# A table of maximum zone-centre phonon frequency without LO shift and mean nearest-neighbour distance for crystals that contain oxygen

We calculated the maximum zone-centre phonon frequency without LO shift and mean nearest-neighbour distance of 10 crystals that contain oxygen with MACE-MPA-0, using MACE. The table shows the results.

```
crystal    structure  max. phonon at Γ, no LO shift (cm⁻¹)  mean nearest-neighbour distance (Å)
ScTaO4        Cmc2_1                                   956                                1.969
MgHfO3          Cmce                                   672                                2.079
Ba2TaAlO6      Fm-3m                                   742                                2.169
AgBiO2          C2/c                                   361                                2.259
WGeO5           I4mm                                   952                                1.827
Y2NiO4        I4/mmm                                   756                                2.048
LaYGa2O6        P3m1                                   561                                2.174
SiO2          P6_222                                  1162                                1.622
Ta3NbO8         C2/m                                   621                                2.012
KScRu2O6        Amm2                                   682                                2.057
```

SiO2 has the highest maximum zone-centre phonon frequency without LO shift in the table, 1162 cm⁻¹, and AgBiO2 has the lowest, 361 cm⁻¹. The maximum zone-centre phonon frequency without LO shift and the mean nearest-neighbour distance tend to move in opposite directions: a higher maximum zone-centre phonon frequency without LO shift usually goes with a smaller mean nearest-neighbour distance. An exception is Ba2TaAlO6, whose maximum zone-centre phonon frequency without LO shift of 742 cm⁻¹ is higher than that of Ta3NbO8 (621 cm⁻¹), while its mean nearest-neighbour distance, 2.169 Å, is larger than that of Ta3NbO8, 2.012 Å.